Table: net spin moments per atom for crystals that contain zinc

This table holds calculated net spin moments per atom of 9 crystals that contain zinc. Method: SCAN, program: VASP 6.6.1. All structures had already been relaxed with PBE. The calculations here used those structures. The mean atomic mass is listed for reference. It was not computed. It is fixed by the formula.

```
crystal	mean atomic mass (u)	net moment per atom (μB)
Mn6ZnHgCN (P4mm)	62.2	2.0
Mn6Zn2CN (P4/mmm)	48.6	1.9
Mn2ZnTe4 (spinel)	98.0	1.1
ZnCoNiSn (P4mm)	75.4	0.3
MnZnO2 (Pmc2_1)	38.1	1.2
ZnCo3C (Pm-3m)	50.8	0.9
MnZn (CsCl type)	60.2	0.0
Zn2CrFe (P4/mmm)	59.7	0.0
Mn2ZnCdTe4 (R3m)	99.8	1.2
```

Now compare mean atomic mass and net spin moment per atom. In this table there is no clear relation between them. In this table, 3 crystals contain carbon. Their mean net spin moment per atom is 1.6 μB. The remaining crystals average 0.6 μB.